For this exercise we take 13 crystals that contain fluorine and tabulate their band gap, maximum zone-centre phonon frequency without LO shift and minimum optical phonon frequency, values that were calculated with LDA using Quantum ESPRESSO 7.5.

| crystal | band gap (eV) | max. phonon at Γ, no LO shift (cm⁻¹) | min. optical phonon at Γ (cm⁻¹) |
|---|---|---|---|
| LiBiF4 (R-3m) | 4.18 | 455 | -214.2 |
| CsGaF4 (I-4m2) | 5.64 | 621 | -45.1 |
| BaAuTeF (P4/nmm) | 0.57 | 244 | -40.4 |
| RbGaF4 (I-4m2) | 5.40 | 624 | -39.5 |
| KGaF4 (I-4m2) | 5.26 | 624 | -36.5 |
| CsBrF (I4/mmm) | 2.50 | 298 | 33.3 |
| Cs2HgF4 (I4/mmm) | 1.75 | 383 | 41.0 |
| MgF2 (rutile) | 7.06 | 525 | 74.6 |
| K2SiF6 (Fm-3m) | 7.85 | 746 | 79.0 |
| Cd2HgF6 (Immm) | 1.74 | 391 | 79.5 |
| BaCaCl2F2 (P4mm) | 4.72 | 323 | 101.0 |
| HgF2 (fluorite) | 0.57 | 244 | 207.5 |
| CaF2 (fluorite) | 7.36 | 339 | 278.9 |

The band gap and the maximum zone-centre phonon frequency without LO shift tend to rise together: where the band gap is larger, the maximum zone-centre phonon frequency without LO shift is usually higher too. One exception is CaF2 compared with KGaF4. Its band gap of 7.36 eV exceeds the 5.26 eV of KGaF4, while its maximum zone-centre phonon frequency without LO shift of 339 cm⁻¹ is lower than the 624 cm⁻¹ of KGaF4. In the table of phonon frequencies, a negative entry should not be read as a frequency below zero. It is the usual way of writing an imaginary frequency, and an imaginary frequency tells us that the structure is not stable in this form.